Band gaps for a set of crystals that contain fluorine

Calculations with PW91, carried out in GPAW 26.7.0, yielded the band gaps of the 19 crystals that contain fluorine shown in the table. The crystal structures had previously been relaxed with PBE. The mean atomic mass follows from the composition and is therefore not a calculated result.

```
crystal,structure,band gap (eV),mean atomic mass (u)
PBrF4,P4/nmm,2.3,31
KAuF4,I4/mcm,2.3,52
InF3,ReO3 type,3.6,43
PIF4,P4/nmm,2.0,39
NaHClF,R3m,4.8,20
KMgF3,cubic perovskite,7.0,24
KCoF3,cubic perovskite,0.0,31
MgPdF4,Cmmm,0.0,34
Sr3CdF8,Pm-3m,4.7,44
SrF2,fluorite,6.8,42
CsSnF3,cubic perovskite,1.8,62
Zn3CdF8,Pm-3m,3.0,38
KFeF3,cubic perovskite,0.0,30
CsPbF3,cubic perovskite,2.9,79
AgAuF4,I4/mcm,1.1,63
KAsF6,R-3,4.9,29
KNiF3,cubic perovskite,1.5,31
RbAsF6,R-3,4.8,34
ZnF2,rutile,3.5,34
```

In the present data, the band gap and the mean atomic mass are not related in any evident way.